Effective electron mass, minimum direct gap, elastic constant C12 and Young's modulus computed for crystals that contain aluminium

Listed below are the effective electron mass, minimum direct gap, elastic constant C12 and Young's modulus of 6 crystals that contain aluminium. All values were calculated with r2SCAN using the unnamed plane-wave code.

```json
[
  {"crystal": "Al3InO6", "structure": "R3", "electron mass (mₑ)": 0.39, "minimum direct gap (eV)": 4.57, "C12 (GPa)": 168.8, "Young's modulus (GPa)": 314.1},
  {"crystal": "LaAlO3", "structure": "cubic perovskite", "electron mass (mₑ)": 0.56, "minimum direct gap (eV)": 4.14, "C12 (GPa)": 137.1, "Young's modulus (GPa)": 352.2},
  {"crystal": "Y2ScAlO6", "structure": "P-6m2", "electron mass (mₑ)": 0.88, "minimum direct gap (eV)": 3.63, "C12 (GPa)": 132.9, "Young's modulus (GPa)": 206.3},
  {"crystal": "ScAlBi2O6", "structure": "P-6m2", "electron mass (mₑ)": 0.32, "minimum direct gap (eV)": 2.03, "C12 (GPa)": 142.7, "Young's modulus (GPa)": 132.4},
  {"crystal": "AlCuC2O6", "structure": "R-3", "electron mass (mₑ)": 1.18, "minimum direct gap (eV)": 1.83, "C12 (GPa)": 86.5, "Young's modulus (GPa)": 78.5},
  {"crystal": "Al2GaInSb4", "structure": "P-4m2", "electron mass (mₑ)": 0.13, "minimum direct gap (eV)": 0.86, "C12 (GPa)": 20.5, "Young's modulus (GPa)": 75.3}
]
```

Crystals with a larger minimum direct gap tend to have a higher Young's modulus as well. An exception is Al3InO6: its minimum direct gap is larger than that of LaAlO3 (4.57 eV against 4.14 eV), yet its Young's modulus is lower (314.1 GPa against 352.2 GPa).